This data set lists the density, volume per atom, formation energy and density of states near the Fermi level of 8 crystals that contain cobalt, all calculated with PBEsol in the unnamed plane-wave code.

| crystal | structure | density (g/cm³) | volume per atom (Å³) | formation energy (eV/atom) | DOS within 0.2 eV of the Fermi level (states/eV per atom) |
|---|---|---|---|---|---|
| Al4CoNi2Ir | Pmmm | 8.185 | 12.083 | −0.71 | 0.5 |
| Mg2Co3Ni3C2 | P-4m2 | 6.722 | 10.511 | −0.14 | 0.6 |
| CoNi2PtMo4 | P4/mmm | 11.825 | 13.257 | −0.09 | 0.8 |
| Co3Ni3Ir | R3m | 11.560 | 11.186 | 0.07 | 1.3 |
| FeCoS2 | Imm2 | 6.309 | 11.772 | −0.43 | 0.8 |
| Co3Se4 | C2/m | 7.643 | 15.292 | −0.33 | 0.8 |
| Fe2CoPb | F-43m | 11.597 | 13.525 | 0.37 | 0.8 |
| Al4CoNi2Cu | Pmmm | 6.078 | 11.877 | −0.54 | 0.5 |

- The density ranges from 6.078 g/cm³ for Al4CoNi2Cu to 11.825 g/cm³ for CoNi2PtMo4.
- The density and the formation energy tend to go together in this table: a higher density usually comes with a higher formation energy.
- Compare Al4CoNi2Ir with Mg2Co3Ni3C2. Although Al4CoNi2Ir has the higher density (8.185 g/cm³, against 6.722 g/cm³ for Mg2Co3Ni3C2), its formation energy of −0.71 eV/atom is lower than the −0.14 eV/atom of Mg2Co3Ni3C2.
- The density hardly separates CoNi2PtMo4 (11.825 g/cm³) from Fe2CoPb (11.597 g/cm³), whereas the formation energy does: −0.09 eV/atom for CoNi2PtMo4 and 0.37 eV/atom for Fe2CoPb.